The following table gives calculated values for the minimum direct gap and ionisation energy of 13 films with (11-20) faces. The calculations were carried out in GPAW 26.7.0 with HSE06@PBE. The crystal structures used here had previously been relaxed with PBE.

```
crystal            crystal structure             film  minimum direct gap (eV)  ionisation energy (eV)
Zr2Rh2BiSb(11-20)                R3m            9.0 Å                      0.5                    4.05
CaGaGeH(11-20)                  P3m1            6.2 Å                      0.9                    4.25
InAlN2(11-20)                   P3m1            5.0 Å                      1.7                    5.94
AlGaIn2P4(11-20)                P3m1            6.1 Å                      1.9                    6.01
Si5Sn(11-20)                    P3m1  6.0 Å, H-capped                      2.1                    5.24
Al2AsP(11-20)                   P3m1            7.9 Å                      2.5                    6.08
GaInP2(11-20)                    R3m            4.1 Å                      2.7                    5.96
AlAgO2(11-20)                   R-3m            4.4 Å                      2.8                    6.39
AlGaB2N4(11-20)                 P3m1            7.2 Å                      3.3                    5.92
MgZnSe2(11-20)                   R3m            4.1 Å                      3.6                    6.81
Al2O3(11-20)                     R3m           10.6 Å                      5.1                    8.05
KCaCO3F(11-20)                 P-6m2           10.3 Å                      5.7                    7.09
Ca2ClF3(11-20)                   R3m            7.8 Å                      6.5                    7.75
```

In most cases, a crystal whose minimum direct gap is larger also has an ionisation energy that is higher. The tendency does not hold for every pair. Compare AlGaB2N4(11-20) and AlGaIn2P4(11-20): AlGaB2N4(11-20) has the larger minimum direct gap (3.3 eV against 1.9 eV), while its ionisation energy is lower (5.92 eV against 6.01 eV).